### Calculated gap between filled and empty levels and defect formation energy for point defects in crystals that contain tellurium

Here we collect 10 point defects in crystals that contain tellurium and list their gap between filled and empty levels and defect formation energy. All values were calculated with optB88-vdW, using CP2K.

| crystal | crystal structure | defect | gap between filled and empty levels (eV) | defect formation energy (eV) |
|---|---|---|---|---|
| Pb4TeSe3 | Cmmm | Se vacancy (site 2 of 2), cell of 31 atoms | 0.245 | 2.436 |
| W2Te2SeS | P3m1 | H interstitial, cell of 25 atoms | 0.000 | 0.916 |
| WMoTeS3 | P3m1 | Mo-on-W antisite, cell of 24 atoms | 0.255 | -0.158 |
| Sb2TeSe2 | R3m | Sb vacancy (next to 3 Se and 3 Te), cell of 34 atoms | 0.000 | 1.985 |
| BiSb3Te6 | R3m | Te vacancy (site 2 of 6), cell of 29 atoms | 0.304 | 1.563 |
| BaTe | CsCl type | Te interstitial, cell of 33 atoms | 0.321 | 4.017 |
| GeBi2Te4 | R-3m | Bi-on-Ge antisite, cell of 28 atoms | 0.000 | 0.333 |
| Sb4Te2Se3S | Cm | S-on-Se antisite (site 1 of 3), cell of 30 atoms | 0.396 | -0.110 |
| WMoTe4 | P-6m2 | Te vacancy (next to 3 W), cell of 23 atoms | 0.107 | 2.869 |
| W3MoTe3Se5 | P3m1 | Te-on-W antisite (site 2 of 3), cell of 36 atoms | 0.000 | 3.362 |

If you look for a link between gap between filled and empty levels and defect formation energy in these data, you will not find a clear one. For the defects, two conventions apply: they are neutral, and their energies are for exchange of atoms with the pure elements.